Table of minimum direct gap, maximum zone-centre phonon frequency without LO shift and lattice parameter a for crystals of space group P-43m that contain arsenic

This table collects the calculated minimum direct gap, maximum zone-centre phonon frequency without LO shift and lattice parameter a of 10 crystals of space group P-43m that contain arsenic. All values come from PBEsol calculations carried out in GPAW 26.7.0.

| crystal | minimum direct gap (eV) | max. phonon at Γ, no LO shift (cm⁻¹) | a (Å) |
|---|---|---|---|
| AlIn3As4 | 0.222 | 328 | 5.973 |
| Si3As4 | 0.458 | 423 | 5.294 |
| Ga4As3P | 0.676 | 344 | 5.637 |
| Ga3AlAs4 | 0.721 | 354 | 5.689 |
| AlB3As4 | 0.777 | 635 | 5.028 |
| Al4Sb3As | 0.872 | 349 | 6.035 |
| Al4AsP3 | 1.155 | 424 | 5.527 |
| GaAl3As4 | 1.221 | 372 | 5.686 |
| Al4As3P | 1.229 | 396 | 5.632 |
| Al3InAs4 | 1.305 | 361 | 5.777 |

On the whole, a higher maximum zone-centre phonon frequency without LO shift goes with a smaller lattice parameter a. One departure from the tendency involves Al3InAs4 and Ga4As3P. Although Al3InAs4 has the higher maximum zone-centre phonon frequency without LO shift of the two, at 361 cm⁻¹ against 344 cm⁻¹, its lattice parameter a of 5.777 Å is larger than the 5.637 Å of Ga4As3P.